**Crystals of three elements: elastic constant C13, elastic constant C33 and formation energy**

Below are elastic constant C13, elastic constant C33 and formation energy of 8 crystals of three elements. None of the values is measured. They were computed in UPET with PET-MAD-S 1.6.

```
crystal           C13 (GPa)  C33 (GPa)  formation energy (eV/atom)
NaGaTe2 (I4/mcm)        9.9      73.39                     -0.7378
Na3LiI4 (R-3m)         12.4      33.49                     -1.5768
Hf5GeN8 (R-3m)        136.0     357.30                     -1.5270
InAgSe2 (P4/nmm)       41.3      87.84                     -0.4042
Si7Ge2Sn (R3m)         38.1     159.26                      0.0616
Y3GeF5 (P-62m)         28.1     135.19                     -3.3188
CdPbP2 (I-42d)         47.5      74.83                      0.0144
Ca2PbF6 (P-3m1)        58.6     126.92                     -3.6912
```

Si7Ge2Sn has the highest formation energy in the table: 0.0616 eV/atom. Ca2PbF6 has the lowest: -3.6912 eV/atom. No clear trend links the elastic constant C13 to the formation energy here.